### Defect formation energy, maximum shift of a host atom and outward shift of the neighbours for a set of point defects in crystals that contain gallium

For 7 point defects in crystals that contain gallium, the defect formation energy, maximum shift of a host atom and outward shift of the neighbours below were calculated with PBEsol in VASP 6.6.1.

```
crystal    crystal structure                                                                      defect  defect formation energy (eV)  max. shift of a host atom (Å)  mean outward shift of neighbours (Å)
ScGa2InO6              P-3m1                         O vacancy (next to 1 Ga and 3 Sc), cell of 29 atoms                         5.366                          0.616                                 -0.06
GaIn2As3               I-4m2                                                In vacancy, cell of 29 atoms                         3.082                          0.500                                 -0.43
GaIn3SbP3                 Pm                  Sb-on-In antisite (next to 3 P and 1 Sb), cell of 32 atoms                         1.614                          0.363                                  0.10
Ga2AsN                 P-4m2                                                Ga vacancy, cell of 31 atoms                         1.364                          0.538                                  0.33
Ga2SbP                 P-4m2  Ga-on-Sb antisite, +1% biaxial strain in the (001) plane, cell of 32 atoms                         1.148                          0.177                                 -0.14
GaInN2                   R3m                                         Ga-on-In antisite, cell of 28 atoms                        -1.386                          0.172                                 -0.16
ScGaN2                  R-3m                                         Sc-on-Ga antisite, cell of 28 atoms                        -3.470                          0.043                                  0.03
```

As a tendency, the maximum shift of a host atom is larger where the defect formation energy is higher. Compare the In vacancy in GaIn2As3 and the Ga vacancy in Ga2AsN: the In vacancy in GaIn2As3 has the higher defect formation energy (3.082 eV, 1.364 eV), but the smaller maximum shift of a host atom (0.500 Å, 0.538 Å). All defects are neutral. Their energies refer to atoms exchanged with the pure elements.